Volume per atom and formation energy of crystals of space group P4/mbm

Using MACE and MACE-MPA-0, the volume per atom and formation energy were calculated for 13 crystals of space group P4/mbm. The results are tabulated below. The mean atomic mass column follows from the formula of each crystal and is included for reference.

\begin{tabular}{lrrr}
\hline
crystal & volume per atom (Å³) & mean atomic mass (u) & formation energy (eV/atom) \\
\hline
SrHfO3 & 13.958 & 63 & -3.545 \\
SrZrO3 & 14.438 & 45 & -3.387 \\
SrTiO3 & 12.260 & 37 & -3.296 \\
NaTaO3 & 12.295 & 50 & -2.809 \\
NaNbO3 & 12.469 & 33 & -2.569 \\
PbTiO3 & 12.561 & 61 & -2.434 \\
NaSbO3 & 11.943 & 39 & -1.693 \\
La2CdRh2 & 23.555 & 119 & -0.676 \\
Nb2MnB2 & 11.355 & 52 & -0.667 \\
La3Si2 & 27.749 & 95 & -0.642 \\
Zr2InNi2 & 17.485 & 83 & -0.506 \\
GaTlTeSe & 30.539 & 120 & -0.489 \\
NiPdB & 10.485 & 59 & -0.151 \\
\hline
\end{tabular}

A larger volume per atom usually goes with a higher mean atomic mass in this table. One departure concerns NaNbO3 and NiPdB. The volume per atom is 12.469 Å³ for NaNbO3 and 10.485 Å³ for NiPdB, while the mean atomic mass is 33 u and 59 u respectively, so the mean atomic mass of NaNbO3 is lower despite the larger volume per atom.